### Elastic constant C44, minimum optical phonon frequency and Poisson's ratio of selected crystals of space group P3m1

Below are 11 crystals of space group P3m1 with their elastic constant C44, minimum optical phonon frequency and Poisson's ratio. The values come from PET-OMat-S calculations in UPET 0.3.1.

```
crystal     C44 (GPa)  min. optical phonon at Γ (cm⁻¹)  Poisson's ratio
MnCoRu2           130                           137.44            0.259
TiNb2MoN4         202                           121.17            0.230
B3SbAsP            96                           102.77            0.167
Ta2CoCuSn2         67                            96.72            0.327
Co2NCl             31                            85.77            0.346
ZrMo2CN2           47                            81.57            0.374
Ga6PN5             74                            60.98            0.248
W3MoN4             53                            48.75            0.377
Co10NiAg           58                            32.47            0.306
TaSnPbC             3                            29.93            0.402
ZnHg2Te2S          14                            17.72            0.369
```

Crystals with a higher elastic constant C44 mostly have a higher minimum optical phonon frequency as well. Compare Co10NiAg with Co2NCl: the elastic constant C44 is 58 GPa and 31 GPa respectively, so Co10NiAg has the higher elastic constant C44, yet its minimum optical phonon frequency is lower (32.47 cm⁻¹ against 85.77 cm⁻¹). MnCoRu2 has the highest minimum optical phonon frequency in the table (137.44 cm⁻¹) and ZnHg2Te2S the lowest (17.72 cm⁻¹).